# Calculated maximum zone-centre phonon frequency without LO shift, bulk modulus, shear modulus and mean nearest-neighbour distance of crystals that contain sodium

Listed below are 7 crystals that contain sodium together with their maximum zone-centre phonon frequency without LO shift, bulk modulus, shear modulus and mean nearest-neighbour distance. Each value is the result of a PET-MAD-S 1.6 calculation performed in UPET.

```
crystal         structure  max. phonon at Γ, no LO shift (cm⁻¹)  bulk modulus (GPa)  shear modulus (GPa)  mean nearest-neighbour distance (Å)
NaBCl4               Cmcm                                683.81                  12                  4.5                                 2.04
Na2MgF4            I4/mmm                                597.58                  62                 34.9                                 2.01
Na2WS4             spinel                                475.79                  30                 15.2                                 2.39
NaAsF4               Cmmm                                460.02                  49                 20.5                                 2.07
NaZrAl4                Pm                                340.32                  67                 23.6                                 2.82
NaZn3Al            P6/mmm                                320.34                  57                 18.5                                 2.64
NaMoSe3  cubic perovskite                                192.51                  68                  4.8                                 2.70
```

Across the table, the mean nearest-neighbour distance tends to decrease as the maximum zone-centre phonon frequency without LO shift increases, though not in every case. Not every pair follows the trend, however. NaBCl4 has a higher maximum zone-centre phonon frequency without LO shift than Na2MgF4, with 683.81 cm⁻¹ compared with 597.58 cm⁻¹, but its mean nearest-neighbour distance of 2.04 Å is larger than the 2.01 Å of Na2MgF4. No crystal in the table exceeds the maximum zone-centre phonon frequency without LO shift of NaBCl4, which is 683.81 cm⁻¹, and none falls below that of NaMoSe3, which is 192.51 cm⁻¹.